Worked example: band gap, density and volume per atom of crystals of space group I-4m2

Consider the 7 crystals of space group I-4m2 in the table below, whose band gap, density and volume per atom have been obtained from rVV10 calculations run in VASP. Unlike the other columns, the mean atomic mass needs no calculation of this kind, since it follows from the formula.

\begin{tabular}{lrrrr}
\hline
crystal & band gap (eV) & density (g/cm³) & mean atomic mass (u) & volume per atom (Å³) \\
\hline
SiGe2 & 0.3 & 4.118 & 58 & 23.30 \\
Ti2SiGeO8 & 2.6 & 4.294 & 27 & 10.46 \\
Zr2SiGeO8 & 4.4 & 4.843 & 34 & 11.75 \\
Ge2Sn & 0.0 & 5.048 & 88 & 28.94 \\
Ge2C & 0.0 & 5.369 & 52 & 16.22 \\
SiGeSn2O8 & 1.1 & 5.577 & 39 & 11.57 \\
Hf2SiGeO8 & 4.4 & 7.033 & 49 & 11.52 \\
\hline
\end{tabular}

- As a rule, though not without exceptions, a higher mean atomic mass goes together with a larger volume per atom in this table.
- One exception is Hf2SiGeO8 compared with Zr2SiGeO8. Its mean atomic mass of 49 u exceeds the 34 u of Zr2SiGeO8, while its volume per atom of 11.52 Å³ is smaller than the 11.75 Å³ of Zr2SiGeO8.
- Of all the crystals in the table, Ge2Sn has the largest volume per atom, 28.94 Å³, and Ti2SiGeO8 the smallest, 10.46 Å³.

Whether every crystal in the list can be made is not something these calculations reveal, and some of them exist only on paper.